Worked example on films that contain magnesium: mean nearest-neighbour distance and minimum direct gap

The table below listed the mean nearest-neighbour distance and minimum direct gap of 6 films that contain magnesium, all calculated with PBE+D3(BJ) in SIESTA.

```
crystal         crystal structure    film  mean nearest-neighbour distance (Å)  minimum direct gap (eV)
MgSiO3(10-11)                 R-3   8.0 Å                                1.787                      3.2
MgTe(10-10)              wurtzite   7.9 Å                                2.746                      2.6
MgCdSeS(11-20)               P3m1  12.5 Å                                2.489                      2.3
MgZnO2(10-10)                R-3m   3.5 Å                                2.008                      1.5
MgSiSb2(010)               Pna2_1  13.5 Å                                2.633                      1.0
MgSnN2(11-20)                 R3m   6.8 Å                                2.035                      0.4
```

We found no clear connection between mean nearest-neighbour distance and minimum direct gap among these crystals.